Listed here are 6 films with (11-20) faces with their minimum direct gap, surface energy and mean nearest-neighbour distance. The values were calculated with PBEsol, using SIESTA.

```
crystal          crystal structure   film  minimum direct gap (eV)  surface energy (J/m²)  mean nearest-neighbour distance (Å)
SrCuSb(11-20)             P6_3/mmc  6.7 Å                     0.24                    1.1                               2.7617
Pb2SeS(11-20)                 R-3m  4.3 Å                     1.88                    0.3                               2.7614
NaScTeS(11-20)                 R3m  6.0 Å                     0.91                    0.7                               2.6339
GaInSbAs(11-20)                R3m  8.8 Å                     0.85                    0.4                               2.5855
GaCuTe2(11-20)                R-3m  4.0 Å                     1.34                    0.4                               2.5032
CsAsF6(11-20)                  R-3  7.4 Å                     4.93                    0.1                               1.9455
```

A higher surface energy generally goes with a smaller minimum direct gap in this table, with some exceptions. One exception is NaScTeS(11-20): its surface energy of 0.7 J/m² is higher than the 0.4 J/m² of GaInSbAs(11-20), but its minimum direct gap, 0.91 eV, is larger than that of GaInSbAs(11-20), 0.85 eV. Of the crystals listed, CsAsF6(11-20) has the largest minimum direct gap, at 4.93 eV, and SrCuSb(11-20) the smallest, at 0.24 eV.